The following table reports calculated minimum direct gaps for 13 crystals that contain oxygen. The calculations were made with DD-r2SCANH, and VASP 6.6.1 was used throughout. Structural relaxation preceded these calculations and was carried out with r2SCAN. The values of mean atomic mass are taken from the formula of each crystal and were not calculated.

| crystal | structure | minimum direct gap (eV) | mean atomic mass (u) |
|---|---|---|---|
| Al2O3 | R-3c | 10.16 | 20.4 |
| HfO2 | Pbca | 6.91 | 70.2 |
| KAlC2O6 | R-3 | 9.74 | 18.6 |
| Al2O3 | Cmc2_1 | 8.63 | 20.4 |
| HfSi2GeO8 | Pm | 4.77 | 36.3 |
| CsAlC2O6 | R-3 | 8.93 | 28.0 |
| La4TeSO4 | Cmmm | 3.95 | 77.9 |
| Ca2ZrTiO6 | P4/mmm | 4.11 | 31.5 |
| TiSi3O8 | Cmmm | 4.39 | 21.7 |
| CdO2 | Pa-3 | 3.98 | 48.1 |
| YScV2O8 | I-4 | 4.70 | 30.3 |
| LaBiO3 | P-3m1 | 3.99 | 79.2 |
| RbAlC2O6 | R-3 | 9.61 | 23.2 |

Crystals with a larger minimum direct gap tend, on the whole, to have a lower mean atomic mass. Compare HfO2 and Ca2ZrTiO6: the minimum direct gap is larger for HfO2 (6.91 eV against 4.11 eV), whereas the mean atomic mass of HfO2 is higher (70.2 u against 31.5 u). This does not follow the tendency. With respect to minimum direct gap, CdO2 and LaBiO3 are almost alike, at 3.98 eV and 3.99 eV. With respect to mean atomic mass, they are not: 48.1 u against 79.2 u.